## Calculated Poisson's ratio, mean nearest-neighbour distance and bulk modulus of crystals of space group Pm-3m

This table gives the Poisson's ratio, mean nearest-neighbour distance and bulk modulus of 16 crystals of space group Pm-3m as calculated with PET-MAD-S 1.6 in UPET. The mean atomic mass is given for reference and is obtained from the formula alone.

```
crystal   Poisson's ratio  mean nearest-neighbour distance (Å)  bulk modulus (GPa)  mean atomic mass (u)
Mg3CdO4            0.2459                               2.1943                 154                  31.2
Y3PbC              0.2097                               2.6597                  81                  97.2
Sr3CaS4            0.2288                               2.9857                  55                  53.9
Hf4C3N             0.1850                               2.3060                 222                  95.5
Sr3BiN             0.1818                               2.8267                  45                  97.2
Cs3KCl4            0.2878                               3.4331                  15                  72.5
Mg8SiGe3           0.1731                               2.7475                  56                  36.7
Ca3PI3             0.2265                               3.0875                  33                  76.0
V4N3O              0.3866                               2.0595                 284                  32.7
Ge4Te3S            0.2138                               2.9293                  55                  88.2
MgCd3O4            0.3161                               2.3113                 148                  53.2
Se                 0.3913                               2.8156                  74                  79.0
Sn3PbF8            0.3733                               2.5237                  79                  59.6
BaB6               0.1908                               1.9538                 145                  28.9
Ba3GeSe4           0.2665                               3.2291                  44                 100.1
SnPb3Se4           0.2949                               3.0753                  48                 132.0
```

The bulk modulus and the mean nearest-neighbour distance move mostly in opposite directions: a higher bulk modulus usually goes with a smaller mean nearest-neighbour distance. The bulk modulus of Hf4C3N is higher than that of BaB6, 222 GPa compared with 145 GPa, and still its mean nearest-neighbour distance is larger: 2.3060 Å for Hf4C3N, 1.9538 Å for BaB6. Likewise, the bulk modulus of Sr3CaS4 is higher than that of Sr3BiN, with 55 GPa against 45 GPa, while the mean nearest-neighbour distance of Sr3CaS4 is larger, at 2.9857 Å against 2.8267 Å. The 3 crystals that contain oxygen have a mean bulk modulus of 195 GPa, the others one of 73 GPa. Of all crystals in the table, V4N3O has the highest bulk modulus, at 284 GPa, and Cs3KCl4 the lowest, at 15 GPa.